**Mean nearest-neighbour distance and surface energy of films with (11-20) faces that contain boron: calculated values**

For each of 9 films with (11-20) faces that contain boron, the mean nearest-neighbour distance and surface energy were calculated with PET-MAD-S 1.6 using UPET 0.3.1 and are given in the table below.

| crystal | crystal structure | film | mean nearest-neighbour distance (Å) | surface energy (J/m²) |
|---|---|---|---|---|
| BN(11-20) | wurtzite | 12.8 Å | 1.522 | 2.3 |
| InBAsN(11-20) | R3m | 5.2 Å | 1.764 | 0.9 |
| MgTiB4(11-20) | P6/mmm | 4.5 Å | 1.911 | 3.2 |
| MgB2(11-20) | P6/mmm | 7.7 Å | 1.912 | 2.5 |
| AlB2(11-20) | P6/mmm | 9.0 Å | 1.922 | 2.4 |
| YB2(11-20) | P6/mmm | 6.5 Å | 1.936 | 2.0 |
| VGe2B(11-20) | P3m1 | 3.6 Å | 2.191 | 0.6 |
| Al2BAs3(11-20) | P3m1 | 5.7 Å | 2.205 | 0.7 |
| AlGa2BAs4(11-20) | P3m1 | 9.6 Å | 2.287 | 0.5 |

As a rule, the surface energy is lower for the crystals whose mean nearest-neighbour distance is larger. AlB2(11-20) departs from the tendency relative to InBAsN(11-20): a larger mean nearest-neighbour distance (1.922 Å against 1.764 Å) with a higher surface energy (2.4 J/m² against 0.9 J/m²). For the 3 crystals that contain arsenic, the mean surface energy is 0.7 J/m², compared with 2.2 J/m² for the others.